I computed the densities for 12 crystals of space group I4/mmm with PW91, using SIESTA, and collect the results in the following table. I obtained the mean atomic mass from the formula of each crystal, not from the calculations.

```json
[
  {"crystal": "YNi2B2C", "density (g/cm³)": 6.101, "mean atomic mass (u)": 40},
  {"crystal": "Sr2TiO4", "density (g/cm³)": 4.888, "mean atomic mass (u)": 41},
  {"crystal": "MoSi2", "density (g/cm³)": 6.138, "mean atomic mass (u)": 51},
  {"crystal": "Ba2TiO4", "density (g/cm³)": 5.859, "mean atomic mass (u)": 55},
  {"crystal": "Ba2ZrO4", "density (g/cm³)": 5.900, "mean atomic mass (u)": 61},
  {"crystal": "Zr2HfN3", "density (g/cm³)": 9.238, "mean atomic mass (u)": 67},
  {"crystal": "BaGe2P2", "density (g/cm³)": 4.684, "mean atomic mass (u)": 69},
  {"crystal": "Ba2HfO4", "density (g/cm³)": 7.197, "mean atomic mass (u)": 74},
  {"crystal": "Ba2PbO4", "density (g/cm³)": 6.952, "mean atomic mass (u)": 78},
  {"crystal": "Cs2HgPdCl6", "density (g/cm³)": 4.167, "mean atomic mass (u)": 79},
  {"crystal": "ScAg2", "density (g/cm³)": 7.692, "mean atomic mass (u)": 87},
  {"crystal": "Ba2Sb", "density (g/cm³)": 5.102, "mean atomic mass (u)": 132}
]
```

I find the highest density for Zr2HfN3 (9.238 g/cm³) and the lowest for Cs2HgPdCl6 (4.167 g/cm³). Sorting the crystals by mean atomic mass does not bring their density into any recognisable order. I find a steady rise in the density as one element is replaced by the next heavier one in its group: Ba2TiO4 5.859 g/cm³, Ba2ZrO4 5.900 g/cm³, Ba2HfO4 7.197 g/cm³. For Ba2PbO4 the mean atomic mass is 78 u, for Cs2HgPdCl6 it is 79 u, nearly the same value. The density, in contrast, is 6.952 g/cm³ for Ba2PbO4 and 4.167 g/cm³ for Cs2HgPdCl6.